# Calculated electron affinity, band gap and ionisation energy for films with (111) faces

The table holds the electron affinity, band gap and ionisation energy of 8 films with (111) faces. All values are my own calculations with PBEsol, run in VASP 6.6.1.

\begin{tabular}{lrrrrr}
\hline
crystal & crystal structure & film & electron affinity (eV) & band gap (eV) & ionisation energy (eV) \\
\hline
PbF2(111) & fluorite & 17.0 Å & 2.46 & 4.104 & 6.6 \\
Na4Li2S3(111) & – & 11 Å, Li at the surface & 2.46 & 2.702 & 5.2 \\
Si(111) & diamond & 12.6 Å, H-capped & 3.88 & 0.858 & 4.7 \\
C(111) & diamond & 4.1 Å, H-capped & 1.03 & 3.052 & 4.1 \\
CaF2(111) & fluorite & 9.4 Å & 1.33 & 6.779 & 8.1 \\
Li2O(111) & – & 13 Å, Li at the surface & 0.92 & 3.011 & 3.9 \\
Ag8SO3(111) & – & 11 Å, S at the surface & 4.57 & 0.626 & 5.2 \\
SnF2(111) & fluorite & 16.7 Å & 2.60 & 3.007 & 5.6 \\
\hline
\end{tabular}

- In this set the band gap is smallest for Ag8SO3(111) (0.626 eV) and largest for CaF2(111) (6.779 eV).
- There is a tendency for the electron affinity to be smaller in crystals whose band gap is larger, but it does not hold for every pair.
- Compare PbF2(111) with Li2O(111): the first has the larger band gap (4.104 eV against 3.011 eV) and still the larger electron affinity (2.46 eV against 0.92 eV).
- Mean band gap: 4.630 eV over the 3 crystals that contain fluorine, 2.050 eV over the rest.
- C(111) and SnF2(111) have nearly the same band gap (3.052 eV and 3.007 eV), but clearly different values of electron affinity: 1.03 eV and 2.60 eV.